This table holds calculated bulk modulus, shear modulus and elastic constant C44 for 18 crystals that contain magnesium. The calculations used LDA as implemented in VASP.

| crystal | bulk modulus (GPa) | shear modulus (GPa) | C44 (GPa) |
|---|---|---|---|
| Li2MgPb (Heusler) | 35.4 | 21.7 | 42.75 |
| MgS (rock salt) | 83.9 | 58.5 | 56.80 |
| Li2MgTl (Heusler) | 34.6 | 22.2 | 43.38 |
| Mg2CdCu (Heusler) | 70.7 | 25.6 | 54.64 |
| MgTiO3 (R-3) | 191.4 | 95.1 | 88.91 |
| MgCdPI (P3m1) | 31.4 | 8.3 | 1.88 |
| Mg2Ge (antifluorite) | 56.5 | 46.2 | 46.04 |
| Mg2VO4 (spinel) | 180.3 | 80.2 | 90.97 |
| MgCdGe (half-Heusler) | 60.1 | 23.3 | 23.34 |
| Mg2Si (antifluorite) | 59.4 | 47.5 | 47.57 |
| Na2MgHg (P6_3/mmc) | 26.1 | 7.2 | 7.77 |
| MgSn2Br6 (P-31m) | 37.4 | 11.4 | 20.87 |
| MgO (rock salt) | 175.3 | 137.0 | 151.15 |
| MgHgSe2 (P3m1) | 53.2 | 14.0 | 11.71 |
| Mg2CdHg2Te5 (I-4m2) | 43.0 | 13.8 | 19.16 |
| MgSnO3 (R-3) | 167.1 | 84.0 | 78.76 |
| Mg2CdO3 (P-3m1) | 167.7 | 90.1 | 79.63 |
| MgZnTe2 (R3m) | 45.7 | 17.1 | 13.67 |

MgCdPI sits at the bottom in elastic constant C44 with 1.88 GPa. MgO sits at the top with 151.15 GPa. Where the elastic constant C44 is higher, the shear modulus is usually higher too. One case against the trend: for Mg2VO4 the elastic constant C44 is 90.97 GPa and the shear modulus is 80.2 GPa, for Mg2CdO3 the elastic constant C44 is 79.63 GPa and the shear modulus is 90.1 GPa. The higher elastic constant C44 here comes with the lower shear modulus. The mean elastic constant C44 is 97.88 GPa among the 5 crystals that contain oxygen and 29.97 GPa among the others.